## Calculated transverse speed of sound, mean nearest-neighbour distance and shear modulus of crystals that contain sulfur

This table collects the transverse speed of sound, mean nearest-neighbour distance and shear modulus of 14 crystals that contain sulfur. Each value was calculated in MACE with MACE-MPA-0.

```
crystal       structure  transverse speed of sound (km/s)  mean nearest-neighbour distance (Å)  shear modulus (GPa)
Na10In2Se3S5         P1                              1.90                               2.6823                 10.1
Na4Mg2Se3S         Fmm2                              2.21                               2.7124                 11.8
CdHgTeS           P-4m2                              1.45                               2.6854                 13.1
CdHgSeS            P3m1                              1.50                               2.6156                 13.7
Mg2Cd2SeS3         Amm2                              2.06                               2.5195                 15.4
NaLi4Ag3S4        P-43m                              2.05                               2.6243                 15.6
Y2Te2S            P-6m2                              1.89                               2.9276                 15.8
GeS                 R3m                              2.21                               2.5584                 20.3
Pb2SeS           P4/mmm                              1.74                               3.0629                 22.9
AlGa3S6              R3                              2.46                               2.4004                 23.3
BPS3O                P1                              3.44                               1.7299                 28.8
FeBiSO2            P4mm                              2.44                               2.1499                 38.8
NbS              I4_1md                              3.62                               2.5065                 87.8
TeSO6               R-3                              4.85                               1.7212                126.4
```

The table shows a tendency for the mean nearest-neighbour distance to be smaller in crystals whose transverse speed of sound is higher. One counterexample is Na4Mg2Se3S, whose transverse speed of sound of 2.21 km/s is higher than that of CdHgSeS (1.50 km/s). Its mean nearest-neighbour distance of 2.7124 Å is nevertheless larger than the 2.6156 Å found for CdHgSeS. Of all entries, Pb2SeS shows the largest mean nearest-neighbour distance and TeSO6 the smallest, with values of 3.0629 Å and 1.7212 Å.